## Crystals of three elements: density and maximum zone-centre phonon frequency without LO shift

The following table gives density and maximum zone-centre phonon frequency without LO shift for each of 10 crystals of three elements, as calculated at the PBE+D3(BJ) level in VASP.

\begin{tabular}{lrrr}
\hline
crystal & structure & density (g/cm³) & max. phonon at Γ, no LO shift (cm⁻¹) \\
\hline
ReTeS & P-6m2 & 9.48 & 367.5 \\
TaMoSe4 & P-6m2 & 8.07 & 335.3 \\
Mg2PbN2 & P-3m1 & 6.55 & 476.7 \\
GaInSe3 & R3m & 5.50 & 284.8 \\
Mg2SbTe2 & P6\_3/mmc & 5.20 & 239.6 \\
GaIn3S4 & P3m1 & 4.49 & 308.8 \\
GePN3 & Amm2 & 4.08 & 1087.7 \\
Al2TeSe & R3m & 3.95 & 447.0 \\
Br2Cl3F3 & Cm & 2.88 & 527.8 \\
CaMgCl4 & P2/m & 2.30 & 322.4 \\
\hline
\end{tabular}

No clear connection between the density and the maximum zone-centre phonon frequency without LO shift can be seen in these data.